A table of Young's modulus, lattice parameter a and elastic constant C44 for crystals with the antifluorite structure

All values in the table are calculated results: the Young's modulus, lattice parameter a and elastic constant C44 of 15 crystals with the antifluorite structure, obtained with MACE-MPA-0 in MACE 0.3.16.

| crystal | Young's modulus (GPa) | a (Å) | C44 (GPa) |
|---|---|---|---|
| Ir2P | 311 | 5.55 | 81.2 |
| Rh2P | 265 | 5.52 | 68.4 |
| Ir2Sb | 150 | 6.04 | 64.8 |
| Ni2Si | 135 | 5.33 | 52.9 |
| Al2Cu | 133 | 5.79 | 56.2 |
| Rh2Sb | 131 | 6.02 | 44.4 |
| Al2Au | 125 | 6.06 | 58.0 |
| Pd2Si | 121 | 5.73 | 41.3 |
| Al2Pt | 100 | 5.93 | 46.2 |
| Li2S | 74 | 5.73 | 32.9 |
| Ti2Pt | 71 | 6.11 | 25.2 |
| Mg2Pt | 62 | 6.26 | 19.4 |
| Li2Te | 49 | 6.52 | 24.5 |
| Ga2Au | 39 | 6.21 | 18.8 |
| Zn2Pt | 38 | 5.96 | 15.4 |

Ir2P comes out with the highest Young's modulus in the table, 311 GPa, while Zn2Pt has the lowest, 38 GPa. When we compare the Young's modulus with the elastic constant C44, we see that a higher Young's modulus usually comes with a higher elastic constant C44. This does not hold for Ni2Si and Al2Au, though: the Young's modulus of Ni2Si is higher (135 GPa compared with 125 GPa), yet its elastic constant C44 is lower than that of Al2Au (52.9 GPa compared with 58.0 GPa). For the 4 crystals in the table that contain platinum, the mean Young's modulus comes to 68 GPa. For all the others it is 139 GPa.